A look at volume per atom and Fermi velocity across crystals of space group F-43m

We calculated volume per atom and Fermi velocity for 9 crystals of space group F-43m with PBEsol, using the unnamed plane-wave code, and put the results in the table below.

| crystal | volume per atom (Å³) | mean Fermi velocity (×10⁵ m/s) |
|---|---|---|
| MnAlFeCo | 11.1 | 0.95 |
| NiCu2Pt | 12.2 | 2.24 |
| AlNiRu2 | 12.8 | 1.60 |
| AlCu2Ag | 13.5 | 12.35 |
| AlAgPtRu | 14.6 | 3.34 |
| TiAgRhRu | 14.6 | 2.26 |
| TaIrWMo | 15.6 | 3.66 |
| TaWMo2 | 15.9 | 7.46 |
| AgAu2Pd | 16.3 | 9.31 |

The largest volume per atom in the table belongs to AgAu2Pd, at 16.3 Å³, and the smallest to MnAlFeCo, at 11.1 Å³. In most cases, a crystal with a higher Fermi velocity also has a larger volume per atom.

It doesn't hold for AlCu2Ag compared with TaIrWMo. Its Fermi velocity is higher (12.35 ×10⁵ m/s against 3.66 ×10⁵ m/s), yet its volume per atom, at 13.5 Å³, is smaller than that of TaIrWMo, at 15.6 Å³. If you split off the 4 crystals that contain aluminium, their average volume per atom is 13.0 Å³, compared with 14.9 Å³ for the others. One caveat: whether all of these crystals can be made is not something this kind of calculation shows, and some exist only on paper.